We report band gap, density of states near the Fermi level and surface energy of 9 films with (100) faces that contain selenium, all computed with PBE using GPAW.

```
crystal        crystal structure    film  band gap (eV)  DOS within 0.2 eV of the Fermi level (states/eV per atom)  surface energy (J/m²)
TaNbSe8(100)                P422  12.0 Å            0.0                                                       0.42                   0.07
TaVSe4(100)                 Cmmm   8.7 Å            0.0                                                       0.49                   0.21
CuSeS(100)                Pca2_1  12.0 Å            0.0                                                       0.57                   0.16
CuSe2(100)                  Pnnm   7.6 Å            0.0                                                       0.64                   0.40
PdSe2(100)                  Pa-3  12.4 Å            0.0                                                       0.46                   0.21
Nb2GeSe(100)                Imm2   6.9 Å            0.0                                                       0.88                   1.77
Cu3SbSe4(100)              I-42m  11.5 Å            0.0                                                       0.53                   0.58
Ta2Se(100)                P4/nmm   6.7 Å            0.0                                                       0.93                   1.79
Co2SeC(100)               Pmn2_1   8.3 Å            0.0                                                       0.53                   0.43
```

- A higher density of states near the Fermi level tends to go with a higher surface energy.
- Counter to this, the surface energy of CuSe2(100) (0.40 J/m²) is lower than that of Cu3SbSe4(100) (0.58 J/m²), although CuSe2(100) has the higher density of states near the Fermi level (0.64 states/eV per atom against 0.53 states/eV per atom).
- The surface energy is highest for Ta2Se(100), at 1.79 J/m², and lowest for TaNbSe8(100), at 0.07 J/m².